### Table of distance to the site's neighbours, change in volume per atom and maximum gap near the Fermi level, point defects in crystals that contain tin

Calculated values (PBEsol, the unnamed code) of the distance to the site's neighbours, change in volume per atom and maximum gap near the Fermi level are tabulated for 8 point defects in crystals that contain tin.

| crystal | crystal structure | defect | mean distance to neighbours (Å) | change in volume (%) | max. gap near the Fermi level (eV) |
|---|---|---|---|---|---|
| Zn3Al2SnO8 | Cm | Si-doped, cell of 28 atoms | 1.76 | 0.478 | 1.4 |
| MgZnGeSnO6 | R3 | Al-doped, cell of 40 atoms | 1.88 | -0.326 | 2.2 |
| ZnSnO3 | R-3 | Nb-doped, cell of 40 atoms | 2.01 | 0.730 | 1.6 |
| Ge2SnC3 | Cc | N-doped, cell of 36 atoms | 2.09 | -0.165 | 1.3 |
| TiSnPb2O6 | P4mm | In-doped, cell of 40 atoms | 2.17 | 2.255 | 2.2 |
| SnSeO4 | Pnma | Bi-doped, cell of 24 atoms | 2.35 | -2.118 | 1.1 |
| CdAg2SnSeS3 | Cm | Zn-doped, cell of 32 atoms | 2.38 | -0.291 | 0.5 |
| BeSnAs2 | I-42d | Ge-doped, cell of 32 atoms | 2.48 | -1.308 | 0.5 |

Averaged over the 5 crystals that contain oxygen, the maximum gap near the Fermi level is 1.7 eV. Over the remaining crystals it is 0.8 eV. Where the distance to the site's neighbours is larger, the maximum gap near the Fermi level is mostly smaller. In-doped TiSnPb2O6 and Si-doped Zn3Al2SnO8 run against this. In-doped TiSnPb2O6 has the larger distance to the site's neighbours (2.17 Å against 1.76 Å), but its maximum gap near the Fermi level, 2.2 eV, is larger than the 1.4 eV of Si-doped Zn3Al2SnO8.